Density of states near the Fermi level and substitution energy for a set of point defects in crystals that contain carbon

Listed below are the calculated density of states near the Fermi level and substitution energy of 13 point defects in crystals that contain carbon. The calculations were done with LDA in GPAW.

| crystal | crystal structure | defect | DOS within 0.4 eV of the Fermi level (states/eV per atom) | substitution energy (eV) |
|---|---|---|---|---|
| Zr4CdSnC2 | P-6m2 | Bi-doped, cell of 32 atoms | 0.49 | 0.449 |
| TaVC2 | R-3m | W-doped, cell of 28 atoms | 0.42 | 1.442 |
| NbSiC2 | P6_3mc | As-doped, cell of 32 atoms | 0.39 | 1.062 |
| Ti4AlGeC2 | P-6m2 | In-doped, cell of 32 atoms | 0.37 | 0.808 |
| Ti2CN | R-3m | P-doped, cell of 28 atoms | 0.33 | 1.592 |
| WMoC2 | P-3m1 | S-doped, cell of 36 atoms | 0.28 | -0.457 |
| HfTaC2 | R-3m | Ti-doped, cell of 28 atoms | 0.27 | 0.340 |
| Y2C2IBr | – | S-doped, sheet, cell of 24 atoms | 0.24 | 0.933 |
| SrCaAs4C2 | Pmmm | Na-doped, cell of 32 atoms | 0.22 | 1.719 |
| NbW2C2N | P3m1 | S-doped, cell of 24 atoms | 0.18 | 2.204 |
| Si3Ge2C | I-4m2 | N-doped, cell of 30 atoms | 0.17 | -2.544 |
| HfC | rock salt | Sc-doped, cell of 32 atoms | 0.15 | 1.031 |
| Si4Ge3C | Cm | B-doped, cell of 32 atoms | 0.11 | -0.882 |

No clear trend links the density of states near the Fermi level to the substitution energy in this table. Averaged over the 3 crystals that contain germanium, the substitution energy is -0.873 eV. For the others, the mean is 1.032 eV. Of all entries, S-doped NbW2C2N shows the highest substitution energy, at 2.204 eV, while N-doped Si3Ge2C shows the lowest substitution energy, at -2.544 eV.